**Point defects in crystals that contain indium: outward shift of the neighbours and maximum gap near the Fermi level**

Below are 11 point defects in crystals that contain indium. For each, the table gives outward shift of the neighbours and maximum gap near the Fermi level, calculated with rev-vdW-DF2 in VASP 6.6.1.

```
crystal	crystal structure	defect	mean outward shift of neighbours (Å)	max. gap near the Fermi level (eV)
ZnIn2S4	R3m	S vacancy (next to 3 In and 1 Zn), cell of 27 atoms	-0.042	0.681
GaInSe2	P3m1	Se vacancy (site 1 of 6), cell of 35 atoms	-0.294	0.226
MgIn2Se4	R-3m	Se vacancy (3-fold site), cell of 27 atoms	-0.025	0.366
In2SeS	P-3m1	In-on-S antisite, cell of 32 atoms	0.000	0.421
GaInS2	P6_3mc	Ga-on-In antisite, cell of 32 atoms	-0.149	0.891
GaIn3Se4	P3m1	In vacancy (site 2 of 3), cell of 31 atoms	-0.401	0.362
YInGe2Te5	P3m1	Ge vacancy (site 1 of 2), cell of 35 atoms	0.024	0.233
In2TeSe	Pmn2_1	In vacancy (site 1 of 4), cell of 31 atoms	-0.372	0.333
GaIn3Se2S2	R3m	S-on-Ga antisite, +2.4% biaxial strain in the (0001) plane, cell of 32 atoms	0.166	0.271
Ga2In2Se3S	P3m1	Se-on-S antisite, cell of 32 atoms	0.031	0.478
InSe	P6_3/mmc	Se vacancy, cell of 31 atoms	-0.253	0.342
```

No clear link between maximum gap near the Fermi level and outward shift of the neighbours appears here. The largest maximum gap near the Fermi level belongs to the Ga-on-In antisite in GaInS2 (0.891 eV). The smallest maximum gap near the Fermi level belongs to the Se vacancy in GaInSe2 (0.226 eV).